# Calculated values of densities of states near the Fermi level for crystals that contain nitrogen

The table below lists the densities of states near the Fermi level of 14 crystals that contain nitrogen, which I calculated with vdW-DF in SIESTA. I took the geometries from a prior relaxation with PBE. The column with the mean atomic mass is determined by the formula of each crystal rather than by the calculations.

<table>
<tr><th>crystal</th><th>DOS within 0.2 eV of the Fermi level (states/eV per atom)</th><th>mean atomic mass (u)</th></tr>
<tr><td>Ti2CN (R-3m)</td><td>0.343</td><td>30.44</td></tr>
<tr><td>HfTi4CN4 (R3m)</td><td>0.396</td><td>43.80</td></tr>
<tr><td>ZrHf2Ti2N5 (I4/mmm)</td><td>0.382</td><td>61.40</td></tr>
<tr><td>ZrHf2Si2N5 (I4/mmm)</td><td>0.343</td><td>57.44</td></tr>
<tr><td>TaMoN2 (P-3m1)</td><td>0.404</td><td>76.23</td></tr>
<tr><td>AlGaSbN (P3m1)</td><td>0.241</td><td>58.12</td></tr>
<tr><td>TaWN2 (Imm2)</td><td>0.357</td><td>98.20</td></tr>
<tr><td>NbN (WC type)</td><td>0.114</td><td>53.46</td></tr>
<tr><td>Zr2CrCN2 (P-3m1)</td><td>0.269</td><td>45.74</td></tr>
<tr><td>ZrN (rock salt)</td><td>0.333</td><td>52.62</td></tr>
<tr><td>ZrHfCN (R3m)</td><td>0.248</td><td>73.93</td></tr>
<tr><td>ZrHf2Cr2N5 (I4/mmm)</td><td>0.353</td><td>62.22</td></tr>
<tr><td>AlInSbN (P3m1)</td><td>0.215</td><td>69.39</td></tr>
<tr><td>Zr2NbCN2 (P-3m1)</td><td>0.332</td><td>52.56</td></tr>
</table>

The lowest density of states near the Fermi level in this set is that of NbN (0.114 states/eV per atom), and the highest is that of TaMoN2 (0.404 states/eV per atom). For these crystals, knowing the density of states near the Fermi level says little about the mean atomic mass. The density of states near the Fermi level of TaWN2 (0.357 states/eV per atom) is close to that of ZrHf2Cr2N5 (0.353 states/eV per atom), whereas the mean atomic mass is 98.20 u for TaWN2 and 62.22 u for ZrHf2Cr2N5.